**Phosphorus-doped crystals that contain germanium: distance to the site's neighbours, change in volume per atom, maximum gap near the Fermi level and substitution energy**

This file holds distance to the site's neighbours, change in volume per atom, maximum gap near the Fermi level and substitution energy for 8 phosphorus-doped crystals that contain germanium. The values come from LDA calculations run in CP2K 2026.2.

```
crystal      crystal structure                     defect  mean distance to neighbours (Å)  change in volume (%)  max. gap near the Fermi level (eV)  substitution energy (eV)
Si3Ge                     P2/m  P-doped, cell of 32 atoms                             2.34                 −0.70                                 0.4                       0.2
Si3Ge2                      Cm  P-doped, cell of 30 atoms                             2.34                 −0.73                                 0.4                       0.3
SiGe                     I-4m2  P-doped, cell of 30 atoms                             2.36                 −0.63                                 0.4                       0.3
Si3Ge7                     R3m  P-doped, cell of 30 atoms                             2.37                 −0.53                                 0.2                       0.5
GeBi2Sb2Te7              P-3m1  P-doped, cell of 36 atoms                             2.78                 −1.97                                 0.2                       0.9
GeBiSbTe4                  R3m  P-doped, cell of 28 atoms                             2.72                 −2.45                                 0.3                       0.9
GeBi2Te4                  R-3m  P-doped, cell of 28 atoms                             2.72                 −2.52                                 0.4                       1.1
GeO2                  P4_2/mnm  P-doped, cell of 48 atoms                             1.75                  0.43                                 1.7                       1.4
```

The table shows a trend. Where the change in volume per atom is larger, the distance to the site's neighbours is mostly smaller. Compare P-doped Si3Ge7 and P-doped Si3Ge2. P-doped Si3Ge7 has the larger change in volume per atom, −0.53 % against −0.73 %. But its distance to the site's neighbours is larger, 2.37 Å against 2.34 Å. Among these crystals, the change in volume per atom of P-doped GeO2 is largest, at 0.43 %. The change in volume per atom of P-doped GeBi2Te4 is smallest, at −2.52 %. For the 3 crystals that contain tellurium, the change in volume per atom averages −2.31 %. For the remaining crystals it averages −0.43 %. All defects carry no charge. Atoms are exchanged with the pure elements when computing the energies.